Films that contain oxygen: band gap, electron affinity and ionisation energy

6 films that contain oxygen were calculated with HSE06+D3(BJ)-ATM in the unnamed plane-wave code. The table gives their band gap, electron affinity and ionisation energy. Before the calculations, each structure was relaxed using PBE.

| crystal | crystal structure | film | band gap (eV) | electron affinity (eV) | ionisation energy (eV) |
|---|---|---|---|---|---|
| Mg3ZnO4(11-20) | R-3m | 7.6 Å | 2.7 | 2.75 | 5.49 |
| SnSiO4(100) | P-42_1m | 4.5 Å | 4.3 | 4.88 | 9.23 |
| InGaZnO4(11-20) | R3m | 5.0 Å | 2.6 | 4.21 | 6.77 |
| TiO2(001) | P2_1/c | 7.5 Å | 4.4 | 4.29 | 8.73 |
| LaAgSO(100) | P4/nmm | 16.4 Å | 2.0 | 2.47 | 4.51 |
| LiLaTiO4(100) | P4/nmm | 5.6 Å | 3.3 | 2.10 | 5.41 |

Of all entries, SnSiO4(100) reaches the highest ionisation energy (9.23 eV), while LaAgSO(100) has the lowest (4.51 eV). Crystals with a larger electron affinity mostly have a higher ionisation energy as well. Counterexample: LaAgSO(100), electron affinity 2.47 eV, ionisation energy 4.51 eV, against LiLaTiO4(100), electron affinity 2.10 eV, ionisation energy 5.41 eV. The electron affinity is larger for LaAgSO(100), the ionisation energy lower. The electron affinity barely differs between InGaZnO4(11-20) (4.21 eV) and TiO2(001) (4.29 eV). The ionisation energy does: 6.77 eV against 8.73 eV.